The table lists the bulk modulus and longitudinal speed of sound of 16 crystals of two elements. All values were calculated with PBE in the unnamed plane-wave code.

| crystal | structure | bulk modulus (GPa) | longitudinal speed of sound (km/s) |
|---|---|---|---|
| WSn2 | P6_422 | 130.19 | 4.32 |
| V2W | cubic Laves | 233.26 | 5.71 |
| TiZn3 | Cu3Au type | 99.53 | 4.84 |
| HfO2 | Pca2_1 | 196.51 | 5.74 |
| YS | rock salt | 94.41 | 5.70 |
| GeSe2 | I-42d | 14.99 | 2.58 |
| VN | WC type | 332.46 | 10.41 |
| NbPb2 | P6_222 | 84.21 | 3.47 |
| Ga2O3 | R-3 | 159.91 | 6.69 |
| HfO2 | I4_1/amd | 179.42 | 5.47 |
| ReO3 | ReO3 type | 242.92 | 7.56 |
| SiC | wurtzite | 213.50 | 12.03 |
| CdO | P6_3mc | 92.35 | 4.31 |
| Si5C | P3m1 | 98.09 | 8.54 |
| InPt3 | Cu3Au type | 196.74 | 4.02 |
| Fe4C | Pm-3m | 221.69 | 6.22 |

The largest value of the bulk modulus is 332.46 GPa, for VN. The smallest is 14.99 GPa, for GeSe2. The longitudinal speed of sound and the bulk modulus tend to rise together. A higher longitudinal speed of sound mostly goes with a higher bulk modulus. Si5C is an exception. Its longitudinal speed of sound is higher than that of InPt3 (8.54 km/s against 4.02 km/s). But its bulk modulus is lower: 98.09 GPa against 196.74 GPa. A further exception is YS compared with WSn2. The longitudinal speed of sound of YS is higher, 5.70 km/s compared with 4.32 km/s. Yet its bulk modulus, 94.41 GPa, is lower than the 130.19 GPa of WSn2. For V2W, the longitudinal speed of sound is 5.71 km/s and the bulk modulus is 233.26 GPa. For YS, they are 5.70 km/s and 94.41 GPa. So the longitudinal speed of sound matches closely, but the bulk modulus clearly differs.